## Density, lattice parameter b, maximum zone-centre phonon frequency without LO shift and minimum optical phonon frequency for a set of crystals of space group P2/m that contain germanium

This table gives the density, lattice parameter b, maximum zone-centre phonon frequency without LO shift and minimum optical phonon frequency of 7 crystals of space group P2/m that contain germanium. The figures were calculated, using PBE within the unnamed code.

```
crystal    density (g/cm³)  b (Å)  max. phonon at Γ, no LO shift (cm⁻¹)  min. optical phonon at Γ (cm⁻¹)
Ge3C                 5.218   3.66                                925.45                            54.81
SiGe2SnO8            5.827   2.94                                813.72                           140.64
ZrGe3O8              5.719   3.00                                772.24                           125.01
Zr3GeO8              5.352   3.20                                750.41                            95.62
SiGe3                4.469   4.00                                437.75                            59.59
Ge3Sn                5.193   4.22                                262.39                            37.08
Ge4Te2SeS            5.634   4.10                                171.64                          -120.06
```

There is a tendency, rather than a strict rule, for a larger lattice parameter b to accompany a lower minimum optical phonon frequency. Compare SiGe3 with Ge3C. The lattice parameter b is 4.00 Å for SiGe3 and 3.66 Å for Ge3C, so SiGe3 has the larger lattice parameter b, but its minimum optical phonon frequency is higher: 59.59 cm⁻¹ against 54.81 cm⁻¹. For the minimum optical phonon frequency, the extremes are SiGe2SnO8 (140.64 cm⁻¹) and Ge4Te2SeS (-120.06 cm⁻¹), the former being the highest and the latter the lowest. Of the crystals in the table, 3 contain oxygen. Their minimum optical phonon frequency averages 120.42 cm⁻¹, against 7.86 cm⁻¹ for the others.

In the table, a negative frequency stands for an imaginary one. An imaginary frequency means that the structure is not stable in this form.